**Data set of crystals that contain strontium with volume per atom, band gap and formation energy**

Listed below are the volume per atom, band gap and formation energy of 7 crystals that contain strontium, as calculated with MS-PBEl in VASP. The mean atomic mass is not a result of the calculations. It follows directly from the chemical formula.

```
crystal	mean atomic mass (u)	volume per atom (Å³)	band gap (eV)	formation energy (eV/atom)
SrMnTeO6 (P312)	40.7	13.906	2.0	-1.882
Sr2LiAuO4 (P4/mmm)	55.4	14.351	1.7	-1.874
NaSr2AuO4 (P4/mmm)	57.4	15.284	1.9	-1.785
SrReTeO6 (P312)	55.3	15.331	0.0	-1.607
SrMoTeO6 (P312)	45.2	15.345	1.2	-1.847
Sr2CuAuO4 (C2/m)	62.5	15.616	1.4	-1.542
Sr2AgAuO4 (C2/m)	68.0	16.203	1.7	-1.494
```

The largest volume per atom in the table belongs to Sr2AgAuO4, at 16.203 Å³, and the smallest to SrMnTeO6, at 13.906 Å³. On the whole, formation energy follows volume per atom: where the volume per atom is larger, the formation energy tends to be higher. For SrMoTeO6 and NaSr2AuO4 the tendency is reversed: volume per atom 15.345 Å³ against 15.284 Å³, formation energy -1.847 eV/atom against -1.785 eV/atom, so SrMoTeO6 has the larger volume per atom but the lower formation energy.

Whether every crystal listed here can actually be made is not something these calculations show, and some are known only on paper.